# Bulk modulus, density and shear modulus of crystals of four elements

This table holds bulk modulus, density and shear modulus for 11 crystals of four elements, each obtained from PET-OMat-S calculations run in UPET.

```
crystal,structure,bulk modulus (GPa),density (g/cm³),shear modulus (GPa)
MnFe2Ni7Pt2,Pmmm,171.9,11.132,93
TiNbAl2Ru4,R-3m,213.2,8.575,97
CrInCoCu,P4mm,110.2,8.224,38
LaFeBiO,P4/nmm,78.2,8.211,21
ZnGa2SnN4,I-42m,145.9,6.152,84
MgCo2Sn2S2,C2/m,62.0,5.922,34
ZnInAsTe,R3m,44.2,5.352,23
AlGa2PN2,I-4m2,127.8,4.477,70
YAl2SiGe,P-3m1,71.4,3.928,40
Cs2CrAgCl6,P-3m1,9.3,3.386,4
Mg8Te3SeS4,P3m1,43.4,2.967,15
```

TiNbAl2Ru4 has the highest bulk modulus in the table, 213.2 GPa, and Cs2CrAgCl6 the lowest, 9.3 GPa. The bulk modulus and the shear modulus tend to increase together across the table. Counterexample: LaFeBiO, bulk modulus 78.2 GPa, shear modulus 21 GPa, against MgCo2Sn2S2, bulk modulus 62.0 GPa, shear modulus 34 GPa. The bulk modulus is higher for LaFeBiO, the shear modulus lower. For the remaining entries the mean bulk modulus is 83.1 GPa, against 137.5 GPa for the 3 that contain aluminium.